Crystals of three elements, effective hole mass, effective electron mass and band gap

For 9 crystals of three elements I calculated the effective hole mass, effective electron mass and band gap with PBEsol, running the calculations in SIESTA. The table lists the results. The structures used here had already been relaxed with PBE. Note on the mean atomic mass: it is derived from the formula, not from the calculations.

| crystal | structure | hole mass (mₑ) | mean atomic mass (u) | electron mass (mₑ) | band gap (eV) |
|---|---|---|---|---|---|
| HfZnO3 | R3c | 1.92 | 58 | 0.37 | 3.45 |
| SiCO4 | C222_1 | 1.92 | 17 | 0.74 | 6.38 |
| Hf3SnO8 | Pmm2 | 1.38 | 65 | 0.43 | 2.47 |
| LuGaO3 | P6_3/mmc | 1.12 | 59 | 0.30 | 2.08 |
| MnZn4S5 | P3m1 | 0.67 | 48 | 2.74 | 0.41 |
| YGa5N6 | P3m1 | 0.61 | 43 | 0.16 | 1.51 |
| ZnSiN2 | P3m1 | 0.59 | 30 | 0.22 | 0.68 |
| ZnSiH6 | Imma | 0.52 | 12 | 0.36 | 1.28 |
| MgMnSe2 | R3m | 0.36 | 59 | 3.03 | 0.84 |

I see a tendency for crystals with a larger effective hole mass to have a larger band gap too, with some exceptions. Compare MnZn4S5 with ZnSiH6. With 0.67 mₑ against 0.52 mₑ, MnZn4S5 has a larger effective hole mass, yet its band gap of 0.41 eV is smaller than the 1.28 eV of ZnSiH6. The mean effective hole mass comes to 1.58 mₑ over the 4 crystals that contain oxygen, and to 0.55 mₑ over all others.

Band gaps calculated with PBEsol are usually smaller than measured ones.